Here we give the band gap, mean nearest-neighbour distance and density for 7 crystals of space group P6_3/mmc that contain sulfur. These are calculated values, obtained with vdW-DF-cx in SIESTA. Keep in mind that the mean atomic mass is taken from the formula and is not an output of the calculations.

| crystal | band gap (eV) | mean nearest-neighbour distance (Å) | density (g/cm³) | mean atomic mass (u) |
|---|---|---|---|---|
| WS2 | 0.91 | 2.4169 | 7.771 | 82.65 |
| TaS2 | 0.00 | 2.4724 | 7.125 | 81.69 |
| MoS2 | 0.81 | 2.4113 | 5.043 | 53.36 |
| Ti2CS | 0.00 | 2.2363 | 4.716 | 34.95 |
| InS | 0.74 | 2.5537 | 4.625 | 73.44 |
| NbS2 | 0.00 | 2.4771 | 4.537 | 52.34 |
| BaS | 2.87 | 3.0819 | 3.594 | 84.70 |

On the whole, the higher the mean atomic mass, the larger the band gap. TaS2 goes against the trend when set beside MoS2. Its mean atomic mass is higher, 81.69 u against 53.36 u, while its band gap is smaller, 0.00 eV against 0.81 eV.